**Point defects in crystals that contain oxygen: computed maximum atomic spin moment and substitution energy**

Calculations with PBEsol in the unnamed code were carried out for 19 point defects in crystals that contain oxygen, and the resulting maximum atomic spin moment and substitution energy are collected in the table.

| crystal | crystal structure | defect | max. spin moment of an atom (μB) | substitution energy (eV) |
|---|---|---|---|---|
| La5YO9 | Cm | F-doped, cell of 30 atoms | 0.03 | 0.708 |
| Ba2LaNbO6 | C2/m | Sr-doped, cell of 40 atoms | 0.07 | 3.523 |
| HfTi3O8 | Cm | Bi-doped, cell of 36 atoms | 0.10 | 7.184 |
| TiZnO3 | R3c | In-doped, cell of 40 atoms | 0.11 | 1.199 |
| Si2GeO6 | C2 | Ga-doped, cell of 36 atoms | 0.12 | 2.123 |
| YGaO3 | P6_3cm | P-doped, cell of 30 atoms | 0.26 | 7.181 |
| SrTiO3 | I4/mcm | Ba-doped, cell of 40 atoms | 0.27 | 10.043 |
| BaCu3O4 | Cmmm | Al-doped, cell of 32 atoms | 0.29 | −4.442 |
| Ta2O5 | C2/c | Ge-doped, cell of 28 atoms | 0.31 | 6.722 |
| Sr3Al2O6 | I4/mmm | P-doped, cell of 44 atoms | 0.39 | 7.638 |
| Ta3NbO10 | Amm2 | N-doped, cell of 28 atoms | 0.51 | 5.115 |
| MgSb2O6 | P4_2/mnm | N-doped, cell of 36 atoms | 0.64 | 4.644 |
| SiO2 | P4_12_12 | Pd-doped, cell of 24 atoms | 0.68 | 10.309 |
| ZrO2 | P2_1/c | Na-doped, cell of 24 atoms | 0.69 | 11.796 |
| MgCr2O4 | I4_1/amd | N-doped, cell of 28 atoms | 2.30 | 3.382 |
| V2ZnO4 | I4_1/amd | Mn-doped, cell of 28 atoms | 3.47 | 1.755 |
| Li2FeCoO4 | R-3m | Zn-doped, cell of 32 atoms | 3.49 | 2.668 |
| NiMoO4 | P2/c | Fe-doped, cell of 24 atoms | 3.58 | −0.873 |
| NiO | R-3m | Mn-doped, cell of 28 atoms | 3.84 | −1.424 |

The values of substitution energy show no clear dependence on maximum atomic spin moment here. In terms of maximum atomic spin moment, Mn-doped NiO comes out on top with 3.84 μB, and F-doped La5YO9 at the bottom with 0.03 μB.